Calculated mean nearest-neighbour distance and Young's modulus of crystals that contain zirconium

Calculations with rVV10 in the unnamed code provide the mean nearest-neighbour distance and Young's modulus of 11 crystals that contain zirconium, which are set out in the table below.

| crystal | mean nearest-neighbour distance (Å) | Young's modulus (GPa) |
|---|---|---|
| ZrSe2 (Pca2_1) | 2.6796 | 81 |
| ZrTiSe3S3 (Pm) | 2.4265 | 59 |
| ZrHf2Se4S2 (Cm) | 2.6288 | 57 |
| ZrPdS4 (P2/m) | 2.4924 | 52 |
| ZrTiSe5S (Pm) | 2.5000 | 51 |
| ZrSnSeS3 (P3m1) | 2.6277 | 50 |
| ZrTiP2Cl2 (Pm) | 2.5072 | 48 |
| Zr2TiTe6 (C2/m) | 2.8708 | 47 |
| ZrSn3Se8 (P-3m1) | 2.7657 | 46 |
| ZrTaSn2Se8 (P2/m) | 2.6945 | 43 |
| Zr4Te7Se (P3m1) | 2.9181 | 35 |

- The largest mean nearest-neighbour distance in the table is found for Zr4Te7Se, namely 2.9181 Å, and the smallest for ZrTiSe3S3, namely 2.4265 Å.
- Broadly speaking, the mean nearest-neighbour distance falls as the Young's modulus rises in this set, so that crystals with a higher Young's modulus mostly show a smaller mean nearest-neighbour distance.
- ZrSe2 runs against this tendency: its Young's modulus of 81 GPa is higher than that of ZrTiSe5S (51 GPa), yet its mean nearest-neighbour distance, 2.6796 Å, is larger than the 2.5000 Å found for ZrTiSe5S.

These results say nothing about whether each crystal can be made in practice, and some of the structures considered are purely hypothetical.